## Mean nearest-neighbour distance and ionisation energy of films with (101) faces

The table lists the mean nearest-neighbour distance and ionisation energy of 11 films with (101) faces, calculated with PBE in VASP.

| crystal | crystal structure | film | mean nearest-neighbour distance (Å) | ionisation energy (eV) |
|---|---|---|---|---|
| MgF2(101) | rutile | 7.7 Å | 1.966 | 8.3 |
| Cs2SnI4Br2(101) | I4/mmm | 13.6 Å | 3.030 | 5.7 |
| PtS(101) | P4_2/mmc | 15.3 Å | 2.303 | 5.5 |
| MgZnO2(101) | I4_1/amd | 7.7 Å | 2.034 | 5.4 |
| Cu2HgI4(101) | I-42m | 5.6 Å | 2.574 | 5.3 |
| Bi2SO2(101) | I4/mmm | 7.4 Å | 2.301 | 5.0 |
| TlSe(101) | I4/mcm | 10.8 Å | 2.786 | 4.9 |
| Bi2SeO2(101) | I4/mmm | 7.5 Å | 2.328 | 4.7 |
| InTe(101) | I4/mcm | 8.3 Å | 2.899 | 4.5 |
| BaRu2As2(101) | I4/mmm | 4.0 Å | 2.615 | 4.2 |
| Li4WO4(101) | I4/m | 5.9 Å | 1.916 | 3.7 |

Cs2SnI4Br2(101) tops the table in mean nearest-neighbour distance with 3.030 Å, while Li4WO4(101) is at the bottom with 1.916 Å. The ionisation energy says little about the mean nearest-neighbour distance in this set of crystals. MgZnO2(101) and Cu2HgI4(101) have nearly the same ionisation energy (5.4 eV and 5.3 eV) but clearly different mean nearest-neighbour distance: 2.034 Å against 2.574 Å.